This table covers 8 crystals that contain copper. The elastic constant C13 and effective electron mass shown for each were computed with PBEsol, and the runs were done in the unnamed code.

\begin{tabular}{lrr}
\hline
crystal & C13 (GPa) & electron mass (mₑ) \\
\hline
Cu3AgO2 (R-3m) & 81 & 0.826 \\
TaCuO3 (R-3c) & 182 & 0.570 \\
TiZnCu2S4 (I-42m) & 77 & 1.067 \\
LiCuBrCl (P3m1) & 26 & 0.299 \\
GaCuTe2 (I-42d) & 45 & 0.037 \\
Na2CuPS4 (I-4) & 35 & 0.309 \\
LiTaCu2Te4 (P-42m) & 6 & 0.860 \\
YCuTe2 (I-42d) & 45 & 1.011 \\
\hline
\end{tabular}

Sorting the crystals by elastic constant C13 does not put them in any recognizable order of effective electron mass.